## Calculated band gaps of crystals that contain gallium

For 10 crystals that contain gallium, we calculated band gaps with RPBE, using GPAW. The results are given in the following table. Before these calculations, all structures were relaxed with PBEsol. The mean atomic mass listed in the table is not a calculated result. It follows directly from the chemical formula.

```
crystal            mean atomic mass (u)  band gap (eV)
Al3GaO6 (R3)                         25           4.95
AlGaIn2O6 (Cm)                       42           1.58
Al2GaSb3 (Cc)                        81           1.03
Ga2B3P5 (Imm2)                       33           0.46
GaB2Sb3 (Cc)                         76           0.41
Sc2AlGaO6 (R3)                       28           4.94
GaBAs2 (P-4m2)                       58           0.53
ScAl2Ga3N6 (P31m)                    33           2.85
AlGaIn2S6 (Cm)                       52           1.48
GaInSbAs (R3m)                       95           0.00
```

The band gap ranges from 0.00 eV for GaInSbAs to 4.95 eV for Al3GaO6. There is a general tendency for the band gap to be smaller in crystals whose mean atomic mass is higher. Not every pair follows the rule. For AlGaIn2S6 the mean atomic mass is 52 u and for Ga2B3P5 it is 33 u, yet the band gap of AlGaIn2S6 (1.48 eV) is larger than that of Ga2B3P5 (0.46 eV).